The table below lists the longitudinal speed of sound, lattice parameter a and elastic constant C12 of 8 crystals with the half-Heusler structure that contain bismuth, all calculated with MACE-MPA-0 in MACE.

```
crystal  longitudinal speed of sound (km/s)  a (Å)  C12 (GPa)
TiCoBi                                4.878   6.02      102.2
ScNiBi                                4.414   6.26       60.9
YNiBi                                 4.393   6.50       58.5
YPtBi                                 3.518   6.74       61.7
DyPtBi                                3.369   6.72       64.6
LaPtBi                                3.352   6.95       56.1
CaLiBi                                3.246   7.19       20.7
NiReBi                                3.223   6.04      106.2
```

Of the crystals in the table, NiReBi has the highest elastic constant C12, 106.2 GPa, and CaLiBi has the lowest, 20.7 GPa. In most cases, the crystal with the larger lattice parameter a has the lower elastic constant C12. YPtBi and YNiBi go against this. The lattice parameter a is larger for YPtBi (6.74 Å) than for YNiBi (6.50 Å), whereas the elastic constant C12 of YPtBi, 61.7 GPa, is higher than that of YNiBi, 58.5 GPa.